# Films that contain sodium: density of states near the Fermi level and work function

This table contains 10 films that contain sodium and their density of states near the Fermi level and work function, each calculated with PBE in VASP.

| crystal | crystal structure | film | DOS within 0.2 eV of the Fermi level (states/eV per atom) | work function (eV) |
|---|---|---|---|---|
| NaTl(110) | – | 8 Å, Na at the surface | 0.669 | 3.13 |
| Na2Zn(101) | I4/mcm | 4.5 Å | 0.454 | 2.67 |
| NaYInAg(110) | P4mm | 10.3 Å | 0.639 | 3.19 |
| NaBi(110) | P4/mmm | 4.9 Å | 0.343 | 2.99 |
| NaTl3Cd2(110) | – | 8 Å, Cd at the surface | 0.649 | 3.76 |
| NaCr2S4(110) | P2/m | 9.0 Å | 0.555 | 5.03 |
| NaTiO2(11-20) | R-3m | 4.5 Å | 0.171 | 2.11 |
| KNaAu2(110) | P4/mmm | 10.7 Å | 0.219 | 2.80 |
| Na4PdPtAs4(100) | C2/m | 20.4 Å | 0.152 | 2.33 |
| NaIn(110) | CsCl type | 13.4 Å | 0.526 | 2.95 |

The largest work function in the table belongs to NaCr2S4(110), at 5.03 eV. The smallest work function belongs to NaTiO2(11-20), at 2.11 eV. In most cases, a higher density of states near the Fermi level goes with a larger work function. The tendency does not hold for NaTl(110) and NaCr2S4(110). The density of states near the Fermi level of NaTl(110) is higher, 0.669 states/eV per atom against 0.555 states/eV per atom, but its work function, 3.13 eV, is smaller than that of NaCr2S4(110), 5.03 eV.